# Computed formation energy, volume per atom and density for a set of crystals of space group P2/m

For 17 crystals of space group P2/m, the formation energy, volume per atom and density were computed with PBEsol using VASP, and the results are collected in the following table. The mean atomic mass in the table is not a calculated result but follows from the chemical formula.

| crystal | mean atomic mass (u) | formation energy (eV/atom) | volume per atom (Å³) | density (g/cm³) |
|---|---|---|---|---|
| Al2WMo3 | 88 | -0.019 | 15.2 | 9.593 |
| Ag3AuSn4 | 124 | -0.066 | 22.5 | 9.194 |
| LiZnGa2 | 53 | -0.146 | 15.3 | 5.736 |
| In2NiAu | 121 | -0.191 | 19.3 | 10.417 |
| NiCuSe2S2 | 57 | -0.214 | 16.7 | 5.708 |
| SnPbPBr | 109 | -0.363 | 27.5 | 6.604 |
| PdPtSe4 | 103 | -0.372 | 19.5 | 8.759 |
| MnCoAs2P2 | 54 | -0.417 | 13.8 | 6.529 |
| Pb8Se5S3 | 134 | -0.538 | 27.4 | 8.137 |
| Bi4S3O3 | 98 | -0.614 | 20.2 | 8.055 |
| ScAg2SbS4 | 64 | -0.692 | 19.4 | 5.459 |
| EuScMn4P4 | 54 | -0.828 | 15.4 | 5.835 |
| Sc4Al3InN8 | 30 | -1.402 | 10.4 | 4.866 |
| ZrWGe4O8 | 50 | -1.752 | 13.7 | 5.988 |
| YScN2 | 40 | -1.929 | 12.8 | 5.268 |
| HfTi2VO8 | 38 | -3.044 | 10.7 | 5.866 |
| Hf3GeO8 | 61 | -3.132 | 11.6 | 8.762 |

A broad positive relation between mean atomic mass and volume per atom is observed: a higher mean atomic mass mostly goes with a larger volume per atom. Compare Hf3GeO8 and LiZnGa2: the mean atomic mass is higher for Hf3GeO8 (61 u against 53 u), whereas the volume per atom of Hf3GeO8 is smaller (11.6 Å³ against 15.3 Å³). This does not follow the tendency. Averaged over the 4 crystals that contain sulfur, the volume per atom is 20.9 Å³. For the remaining crystals the mean is 16.0 Å³. The volumes per atom range from 10.4 Å³ for Sc4Al3InN8 to 27.5 Å³ for SnPbPBr.